**Computed density, volume per atom and formation energy for a set of crystals that contain caesium**

The entries of the following table give the density, volume per atom and formation energy of 10 crystals that contain caesium, as computed with SevenNet-l3i5 in SevenNet 0.13.0. Of the quantities in the table, the mean atomic mass is the one that follows from the formula rather than from a calculation.

| crystal | mean atomic mass (u) | density (g/cm³) | volume per atom (Å³) | formation energy (eV/atom) |
|---|---|---|---|---|
| Cs2SiCl3F3 (Fmm2) | 51 | 3.082 | 27.4 | -2.3765 |
| Cs2CdCl2F2 (I4/mmm) | 70 | 3.743 | 30.9 | -2.0531 |
| Cs2RbCl3 (I4/mmm) | 76 | 2.979 | 42.5 | -1.9879 |
| Cs2CdCl3F (I4mm) | 72 | 3.598 | 33.2 | -1.8577 |
| Cs4NbInBr12 (R-3m) | 94 | 3.849 | 40.7 | -1.4298 |
| CsAlS2 (C2/c) | 56 | 2.840 | 32.7 | -1.3613 |
| CsPbI3 (cubic perovskite) | 144 | 4.604 | 52.0 | -1.1247 |
| Cs2Au2I3Br3 (Fmm2) | 128 | 5.294 | 40.2 | -0.9167 |
| CsFeBr4 (P4/mmm) | 85 | 4.072 | 34.5 | -0.8833 |
| CsHfSb (P4/nmm) | 144 | 5.596 | 42.8 | -0.3910 |

Among all entries, the largest volume per atom is found for CsPbI3 and the smallest volume per atom for Cs2SiCl3F3, with values of 52.0 Å³ and 27.4 Å³ respectively. The volume per atom and the mean atomic mass broadly rise together. Where the volume per atom is larger, the mean atomic mass is usually higher too. A counterexample is provided by Cs2RbCl3, whose volume per atom of 42.5 Å³ is larger than the 40.2 Å³ of Cs2Au2I3Br3, while its mean atomic mass of 76 u is lower than that of Cs2Au2I3Br3, which is 128 u.